## Point defects in crystals that contain nitrogen: gap between filled and empty levels and maximum atomic spin moment

Below are the gap between filled and empty levels and maximum atomic spin moment of 12 point defects in crystals that contain nitrogen, each calculated with PBE0@PBE using GPAW 26.7.0. All calculations start from structures relaxed with PBE.

| crystal | crystal structure | defect | gap between filled and empty levels (eV) | max. spin moment of an atom (μB) |
|---|---|---|---|---|
| Al3Ga2InN6 | Cm | Ga vacancy (site 1 of 2), cell of 35 atoms | 0.93 | 0.227 |
| GaAlN2 | Cm | Al vacancy (site 1 of 3), cell of 35 atoms | 1.11 | 0.234 |
| LiYNCl | R3m | N vacancy, cell of 27 atoms | 1.14 | 0.080 |
| Zr3Ge3N8 | R3 | Ge vacancy, cell of 27 atoms | 1.28 | 0.238 |
| AlGa4InN6 | P3m1 | Ga interstitial, cell of 37 atoms | 1.37 | 0.129 |
| AlN | wurtzite | Al vacancy, cell of 35 atoms | 1.39 | 0.221 |
| GaInN2 | R3m | In vacancy, cell of 27 atoms | 1.40 | 0.263 |
| AlB2N3 | Cm | N vacancy (next to 1 B), cell of 29 atoms | 1.97 | 0.093 |
| Si3Ge3N8 | Pm | 12.5% C | 2.10 | 0.225 |
| LiSiNO | Pca2_1 | N vacancy, cell of 31 atoms | 2.34 | 0.170 |
| SiGe5N8 | Pm | C-doped, cell of 28 atoms | 2.75 | 0.247 |
| Si5GeN8 | Pm | N interstitial, cell of 29 atoms | 2.93 | 0.182 |

Across this table, knowing the gap between filled and empty levels says little about the maximum atomic spin moment. I find the largest maximum atomic spin moment for the In vacancy in GaInN2 (0.263 μB) and the smallest for the N vacancy in LiYNCl (0.080 μB). The Ga interstitial in AlGa4InN6 and the Al vacancy in AlN share almost the same gap between filled and empty levels, at 1.37 eV and 1.39 eV, but their maximum atomic spin moment differs, 0.129 μB for the Ga interstitial in AlGa4InN6 and 0.221 μB for the Al vacancy in AlN.